Computed maximum shift of a host atom, defect formation energy and outward shift of the neighbours of point defects in crystals that contain sulfur

The following table collects the calculated maximum shift of a host atom, defect formation energy and outward shift of the neighbours of 9 point defects in crystals that contain sulfur. The calculations were carried out in MACE at the MACE-MPA-0 level.

\begin{tabular}{lrrrrr}
\hline
crystal & crystal structure & defect & max. shift of a host atom (Å) & defect formation energy (eV) & mean outward shift of neighbours (Å) \\
\hline
Na2Be3S4 & P-6m2 & S vacancy (3-fold site), cell of 26 atoms & 0.306 & 4.6 & 0.3 \\
K2S & antifluorite & K vacancy, cell of 23 atoms & 0.228 & 1.5 & 0.1 \\
NbWSe2S2 & – & W vacancy, sheet, cell of 35 atoms & 0.111 & 3.8 & 0.0 \\
Zn3Cd2S5 & R3m & Zn vacancy (site 1 of 3), cell of 29 atoms & 0.144 & 3.5 & 0.0 \\
Al2CdS4 & I-4 & Al vacancy (site 2 of 2), cell of 34 atoms & 0.148 & 6.2 & 0.0 \\
Bi2Sb2Te4SeS & – & Te vacancy (site 4 of 4), sheet, cell of 19 atoms & 0.223 & 1.0 & 0.0 \\
AlInS3 & R-3 & Al vacancy, cell of 29 atoms & 1.251 & 4.1 & -0.1 \\
W2MoS6 & – & W vacancy (site 1 of 2), sheet, cell of 26 atoms & 0.104 & 4.4 & -0.1 \\
Si2CSO & Cc & O vacancy, cell of 29 atoms & 0.744 & 4.8 & -0.3 \\
\hline
\end{tabular}

The largest maximum shift of a host atom in the table belongs to the Al vacancy in AlInS3, with 1.251 Å, and the smallest to the W vacancy in W2MoS6, with 0.104 Å. For the crystals in the table, the defect formation energy does not follow the maximum shift of a host atom in any evident way. The energies listed are those of neutral defects, referred to the pure elements for the atoms added or removed.